This report covers 7 crystals that contain scandium. Their elastic constant C12, minimum direct gap, elastic constant C44 and Young's modulus were obtained from LDA calculations carried out in CP2K 2026.2 and are given in the following table.

```json
[
  {"crystal": "Sc3AlN4", "structure": "Pm-3m", "C12 (GPa)": 122.4, "minimum direct gap (eV)": 0.19, "C44 (GPa)": 190, "Young's modulus (GPa)": 422.29},
  {"crystal": "ScGa2InO6", "structure": "P-3m1", "C12 (GPa)": 166.2, "minimum direct gap (eV)": 2.37, "C44 (GPa)": 103, "Young's modulus (GPa)": 222.35},
  {"crystal": "ScInO3", "structure": "R3c", "C12 (GPa)": 168.1, "minimum direct gap (eV)": 2.85, "C44 (GPa)": 75, "Young's modulus (GPa)": 196.40},
  {"crystal": "ScNO4", "structure": "I4_1/amd", "C12 (GPa)": 36.5, "minimum direct gap (eV)": 3.44, "C44 (GPa)": 88, "Young's modulus (GPa)": 192.24},
  {"crystal": "Sc2AlN3", "structure": "I-4m2", "C12 (GPa)": 76.5, "minimum direct gap (eV)": 2.29, "C44 (GPa)": 72, "Young's modulus (GPa)": 149.84},
  {"crystal": "ScSbO4", "structure": "I4_1/amd", "C12 (GPa)": 88.6, "minimum direct gap (eV)": 2.19, "C44 (GPa)": 68, "Young's modulus (GPa)": 113.42},
  {"crystal": "ScAlAs2", "structure": "P3m1", "C12 (GPa)": 48.5, "minimum direct gap (eV)": 1.59, "C44 (GPa)": 8, "Young's modulus (GPa)": 39.61}
]
```

Among all entries, the Young's modulus is highest for Sc3AlN4, with 422.29 GPa, and lowest for ScAlAs2, with 39.61 GPa. In general, the higher the elastic constant C44, the higher the Young's modulus, with some exceptions.

ScNO4 and ScInO3 form an exception: the higher elastic constant C44 belongs to ScNO4 (88 GPa, compared with 75 GPa), whereas its Young's modulus (192.24 GPa) is lower than that of ScInO3 (196.40 GPa). The 3 crystals that contain nitrogen have a mean Young's modulus of 254.79 GPa, compared with 142.94 GPa for the others.